Computed density and band gap across crystals that contain lead

Each of the 8 crystals that contain lead in the table was calculated with PBE+D3(BJ) in GPAW 26.7.0, and the columns give the resulting density and band gap.

| crystal | density (g/cm³) | band gap (eV) |
|---|---|---|
| K2Pb3C3O9F2 (P6_3/mmc) | 5.3 | 3.37 |
| CaPb2I6 (P3m1) | 5.5 | 2.33 |
| CdPbTeSe (R3m) | 6.3 | 0.79 |
| HgPb2I6 (P3m1) | 6.4 | 1.31 |
| CdPbTe2 (R3m) | 6.4 | 0.69 |
| Ba3PbO (Pm-3m) | 6.4 | 0.00 |
| HgPbTeSe (R3m) | 7.3 | 0.60 |
| HgPbTeSe (P6_3mc) | 7.3 | 0.52 |

- As a tendency, band gap and density move in opposite directions across these crystals.
- The tendency does not hold for HgPbTeSe (R3m) and Ba3PbO. With 0.60 eV against 0.00 eV, HgPbTeSe (R3m) leads in band gap, while its density of 7.3 g/cm³ is higher than the 6.4 g/cm³ of Ba3PbO.
- The 4 crystals that contain tellurium have a mean band gap of 0.65 eV, the others a mean of 1.75 eV.
- Of all entries, K2Pb3C3O9F2 has the largest band gap, 3.37 eV, and Ba3PbO the smallest, 0.00 eV.